This data set lists the elastic constant C33, effective electron mass and elastic constant C12 of 7 crystals of space group I-4, all calculated with PBEsol in VASP 6.6.1.

```
crystal     C33 (GPa)  electron mass (mₑ)  C12 (GPa)
LuYV2O8        226.41                2.46        130
Be2GeSnAs4     117.29                0.29         50
Si9C           183.57                0.26         60
CaAl2Se4        26.17                0.24         17
AlGaHgS4        58.95                0.21         28
Mg5Te4Se        47.94                0.17         30
Ga2CdSe4        53.94                0.13         23
```

Of all crystals in the table, LuYV2O8 has the largest effective electron mass (2.46 mₑ) and Ga2CdSe4 the smallest (0.13 mₑ). There is a tendency, with some exceptions, for the elastic constant C33 to be higher in crystals where the effective electron mass is larger. CaAl2Se4 and Ga2CdSe4 go against this tendency. The effective electron mass of CaAl2Se4 (0.24 mₑ) is larger than that of Ga2CdSe4 (0.13 mₑ), yet its elastic constant C33 (26.17 GPa) is lower than the elastic constant C33 of Ga2CdSe4 (53.94 GPa). Some of these crystals exist only on paper, and calculations of this kind do not show which of them can be made.